For 8 crystals of space group P-31m, band gaps were calculated with VASP at the HSE06 level, and the results are collected below. All structures come from an earlier relaxation with PBE. Mean atomic masses were taken from the formulas, not from the calculations.

```json
[
  {"crystal": "PbAs2O6", "band gap (eV)": 3.382, "mean atomic mass (u)": 50.34},
  {"crystal": "Li2SnF6", "band gap (eV)": 7.354, "mean atomic mass (u)": 27.40},
  {"crystal": "AlInCu2O4", "band gap (eV)": 2.289, "mean atomic mass (u)": 41.61},
  {"crystal": "MnAs2O6", "band gap (eV)": 2.701, "mean atomic mass (u)": 33.42},
  {"crystal": "PbSb2O6", "band gap (eV)": 3.137, "mean atomic mass (u)": 60.75},
  {"crystal": "ScGaCu2O4", "band gap (eV)": 2.860, "mean atomic mass (u)": 38.22},
  {"crystal": "HgAs2O6", "band gap (eV)": 2.184, "mean atomic mass (u)": 49.60},
  {"crystal": "SrSb2O6", "band gap (eV)": 4.350, "mean atomic mass (u)": 47.46}
]
```

As far as this table goes, knowing the mean atomic mass says little about the band gap. Among these crystals, Li2SnF6 has the largest band gap (7.354 eV) and HgAs2O6 the smallest (2.184 eV).